Worked example: minimum direct gap, surface energy, mean nearest-neighbour distance and electron affinity of films that contain silver

For 9 films that contain silver, the minimum direct gap, surface energy, mean nearest-neighbour distance and electron affinity are given in the following table. The values were obtained from calculations with PBEsol in VASP 6.6.1.

| crystal | crystal structure | film | minimum direct gap (eV) | surface energy (J/m²) | mean nearest-neighbour distance (Å) | electron affinity (eV) |
|---|---|---|---|---|---|---|
| AgO(001) | I4_1/a | 11.5 Å | 0.31 | 0.77 | 2.026 | 5.6 |
| GaAgO2(11-20) | R-3m | 6.0 Å | 0.87 | 0.97 | 1.928 | 4.6 |
| InAgS2(11-20) | P3m1 | 8.2 Å | 0.90 | 0.22 | 2.432 | 4.8 |
| InAgGe2O6(11-20) | R-3 | 5.2 Å | 1.06 | 0.53 | 1.864 | 4.8 |
| AgAuS(100) | Cmcm | 8.9 Å | 1.08 | 0.09 | 2.413 | 4.4 |
| GaAgTeSe(11-20) | P3m1 | 7.7 Å | 1.19 | −0.18 | 2.491 | 4.3 |
| CuAgS(010) | Cmcm | 6.7 Å | 1.25 | 0.39 | 2.237 | 4.5 |
| AlAgSe2(110) | I-42d | 6.3 Å | 1.39 | 0.38 | 2.406 | 4.6 |
| LiAgCl2(11-20) | R3m | 6.0 Å | 2.98 | 0.14 | 2.345 | 3.5 |

A larger mean nearest-neighbour distance mostly goes with a lower surface energy in this table, but not in every case. An exception to this tendency is formed by AgO(001) and InAgGe2O6(11-20). The mean nearest-neighbour distance of AgO(001) is larger (2.026 Å against 1.864 Å), yet its surface energy (0.77 J/m²) is higher than that of InAgGe2O6(11-20) (0.53 J/m²). The smallest mean nearest-neighbour distance in this set, 1.864 Å, belongs to InAgGe2O6(11-20), and the largest mean nearest-neighbour distance, 2.491 Å, belongs to GaAgTeSe(11-20).